Crystals that contain oxygen: elastic constant C44, elastic constant C11, elastic constant C12 and density of states near the Fermi level

The table lists the elastic constant C44, elastic constant C11, elastic constant C12 and density of states near the Fermi level of 8 crystals that contain oxygen, calculated with r2SCAN in VASP.

| crystal | C44 (GPa) | C11 (GPa) | C12 (GPa) | DOS within 0.2 eV of the Fermi level (states/eV per atom) |
|---|---|---|---|---|
| SrFeO3 (cubic perovskite) | 115 | 278.31 | 97 | 0.16 |
| Ba2CoWO6 (Fm-3m) | 93 | 161.51 | 137 | 0.50 |
| YCuO3 (cubic perovskite) | 77 | 381.39 | 117 | 0.20 |
| TlBiO3 (cubic perovskite) | 52 | 233.42 | 62 | 0.40 |
| SrNiO2 (P4/mmm) | 63 | 114.18 | 239 | 0.47 |
| SrMoO3 (cubic perovskite) | 70 | 371.97 | 115 | 0.36 |
| BaSrNb2O6 (Fm-3m) | 77 | 352.50 | 104 | 0.26 |
| MoPbO3 (cubic perovskite) | 36 | 332.47 | 146 | 0.41 |

The elastic constant C11 and the density of states near the Fermi level mostly move in opposite directions across the table. Compare SrMoO3 and SrFeO3. The elastic constant C11 of SrMoO3 is higher, 371.97 GPa against 278.31 GPa, yet its density of states near the Fermi level of 0.36 states/eV per atom is higher than the 0.16 states/eV per atom of SrFeO3. Ba2CoWO6 tops the table in density of states near the Fermi level with 0.50 states/eV per atom. SrFeO3 sits at the bottom with 0.16 states/eV per atom.